This table holds density, elastic constant C33 and elastic constant C13 of 14 crystals that contain tantalum. None of it is measured. I calculated everything with MACE-MPA-0 in MACE. Not all of these crystals are known to be makeable. Some are only hypothetical, and calculations like these do not settle the question.

```
crystal        structure  density (g/cm³)  C33 (GPa)  C13 (GPa)
TaN            NiAs type             14.9     472.46        183
TaW2MoN4           P-3m1             14.2     793.26        258
Ta3Cu2             P-3m1             13.4     276.59        127
HfTaO4              R-3m             11.0     339.81        255
TaNbAl2Pb4O12     I4/mmm              8.8     247.94        114
Ba2LuTaO6         P4/mmm              7.9     243.35         69
Sr2HfTaO6         P4/mmm              7.6     324.87         85
ScTa2AlO8            I-4              7.4     215.12         96
Ba3TaRhO7           I4mm              7.2     143.78         73
ScTaCd2O6         P4/mmm              6.9     299.61         97
KLiTa2O6              R3              6.5     199.49         33
Li2TaSbO6            R-3              6.3     247.29         89
TaI4              P4/mcc              5.0      84.96          2
Na2TaNbS6             R3              3.8      63.77         33
```

Crystals with a higher density mostly have a higher elastic constant C13 too. Ba2LuTaO6 and ScTaCd2O6 go against this. Ba2LuTaO6 has the higher density (7.9 g/cm³ against 6.9 g/cm³), yet its elastic constant C13 is lower: 69 GPa against 97 GPa. TaN has the highest density in the table, 14.9 g/cm³. Na2TaNbS6 has the lowest, 3.8 g/cm³.